Mean nearest-neighbour distance and density for a set of crystals of four elements

The table below lists the mean nearest-neighbour distance and density of 15 crystals of four elements, as calculated with r2SCAN+rVV10 in VASP 6.6.1. It should be kept in mind that the mean atomic mass follows from the formula alone and is not a computed result.

| crystal | structure | mean nearest-neighbour distance (Å) | density (g/cm³) | mean atomic mass (u) |
|---|---|---|---|---|
| LiYRhSb | F-43m | 2.861 | 7.4 | 80.13 |
| KIn9CoNi | P-6m2 | 2.779 | 7.1 | 99.18 |
| Ge2Sn2Se3S | Pm | 2.581 | 5.4 | 81.46 |
| AlGaSbAs | R3m | 2.511 | 4.7 | 73.35 |
| FeCo3Ni3Pt | P4mm | 2.490 | 11.0 | 75.48 |
| VMoSe2S2 | P-6m2 | 2.445 | 5.3 | 61.49 |
| NiPt7Si7Ge | Pm | 2.392 | 11.9 | 105.84 |
| TaSnPbC | P3m1 | 2.372 | 10.2 | 129.72 |
| NbSbN2Cl2 | R3m | 2.315 | 4.9 | 52.26 |
| Al4Ga2Sb3N3 | P3m1 | 2.210 | 5.2 | 54.56 |
| Si4Ge4Sn3C3 | R3m | 2.209 | 5.2 | 56.79 |
| Na2TaNbO6 | C2 | 2.035 | 5.2 | 41.58 |
| MgAl2PbO6 | P4/mmm | 1.986 | 6.3 | 38.15 |
| Si4GeSn2C5 | P3m1 | 1.984 | 4.8 | 40.20 |
| NiIClO8 | R3 | 1.643 | 3.9 | 31.73 |

Of the crystals in the table, LiYRhSb has the largest mean nearest-neighbour distance, at 2.861 Å, and NiIClO8 the smallest, at 1.643 Å. A larger mean nearest-neighbour distance is generally accompanied by a higher mean atomic mass in this table. Consider, as a counterexample, LiYRhSb and TaSnPbC. The mean nearest-neighbour distance is 2.861 Å for LiYRhSb and 2.372 Å for TaSnPbC, whereas the mean atomic mass is 80.13 u and 129.72 u, so the mean atomic mass of LiYRhSb is lower despite its larger mean nearest-neighbour distance. The tendency also fails for AlGaSbAs compared with NiPt7Si7Ge. The mean nearest-neighbour distance of AlGaSbAs is larger, 2.511 Å as opposed to 2.392 Å, yet AlGaSbAs has the lower mean atomic mass, 73.35 u as against 105.84 u.